**Crystals of space group P4/mmm: maximum zone-centre phonon frequency without LO shift and bulk modulus**

For 17 crystals of space group P4/mmm we list here the maximum zone-centre phonon frequency without LO shift and bulk modulus, which were obtained from calculations with LDA, carried out in SIESTA 5.4.2.

| crystal | max. phonon at Γ, no LO shift (cm⁻¹) | bulk modulus (GPa) |
|---|---|---|
| Ge2SeS | 137.3 | 72 |
| Sr2AsF | 257.3 | 53 |
| CaCuSe2 | 261.3 | 60 |
| CuIr | 267.6 | 274 |
| FeNi | 313.7 | 246 |
| CsZn4AsP2 | 325.6 | 50 |
| LiInO | 388.8 | 86 |
| TaNbSi2 | 392.4 | 172 |
| Al2NiRu | 397.7 | 209 |
| Al2NiRh | 420.8 | 209 |
| ZnCdO2 | 512.9 | 183 |
| ScInN2 | 524.4 | 202 |
| SrAgO2 | 595.6 | 120 |
| BaSrNb2O6 | 691.2 | 206 |
| ScTaPb2O6 | 790.5 | 190 |
| ReMoO6 | 901.1 | 257 |
| BaSrH4 | 980.4 | 37 |

The maximum zone-centre phonon frequencies without LO shift range from 137.3 cm⁻¹ for Ge2SeS up to 980.4 cm⁻¹ for BaSrH4. The bulk modulus and the maximum zone-centre phonon frequency without LO shift of these crystals do not appear to be related in any clear way.